### Films that contain lithium: band gap and mean nearest-neighbour distance

This table holds calculated band gap and mean nearest-neighbour distance for 6 films that contain lithium. The method was PBE+D4, and the program CP2K.

```
crystal	crystal structure	film	band gap (eV)	mean nearest-neighbour distance (Å)
Li4SeS(11-20)	R-3m	10.4 Å	3.2	2.45
LiInS2(11-20)	–	8 Å, S at the surface	2.4	2.45
Li2In2S3O(11-20)	–	8 Å, O at the surface	2.3	2.21
Li2In2SeS3(11-20)	–	8 Å, Se at the surface	2.2	2.48
Li2In2TeS3(11-20)	–	8 Å, Te at the surface	1.8	2.49
Li2Zn(11-20)	R3m	10.0 Å	0.0	2.61
```

Among these crystals the mean nearest-neighbour distance is largest for Li2Zn(11-20) (2.61 Å) and smallest for Li2In2S3O(11-20) (2.21 Å). The data indicate that a smaller band gap is usually found alongside a larger mean nearest-neighbour distance. Against the tendency, Li4SeS(11-20) shows a larger mean nearest-neighbour distance than Li2In2S3O(11-20) (2.45 Å against 2.21 Å) together with a larger band gap (3.2 eV against 2.3 eV).